## Calculated density and lattice parameter a of crystals of space group Im-3m that contain selenium

Calculations with PBE in VASP give the density and lattice parameter a of the 11 crystals of space group Im-3m that contain selenium listed below. The column of mean atomic masses is derived from the formulas rather than computed.

| crystal | mean atomic mass (u) | density (g/cm³) | a (Å) |
|---|---|---|---|
| BeSe3 | 61.48 | 5.3 | 5.359 |
| Zn3Se | 68.78 | 5.7 | 5.430 |
| ZnSe4 | 76.25 | 5.4 | 6.152 |
| GaSe3 | 76.66 | 5.8 | 5.647 |
| GaSe4 | 77.12 | 5.3 | 6.213 |
| Se | 78.97 | 5.2 | 5.322 |
| ZrSe3 | 82.03 | 6.1 | 5.637 |
| BaCd3Se4 | 98.81 | 6.4 | 7.445 |
| WSe4 | 99.94 | 7.1 | 6.163 |
| BiSe4 | 104.97 | 5.7 | 6.718 |
| Sn4Se | 110.76 | 5.8 | 6.811 |

BaCd3Se4 has the largest lattice parameter a in the table, 7.445 Å, and Se has the smallest, at 5.322 Å. Crystals with a larger lattice parameter a mostly have a higher mean atomic mass as well. Compare ZnSe4 with Se: a larger lattice parameter a for ZnSe4 (6.152 Å against 5.322 Å) comes with a lower mean atomic mass (76.25 u against 78.97 u). For ZnSe4 and WSe4, the lattice parameters a almost match at 6.152 Å and 6.163 Å, yet the mean atomic masses are clearly apart, 76.25 u against 99.94 u.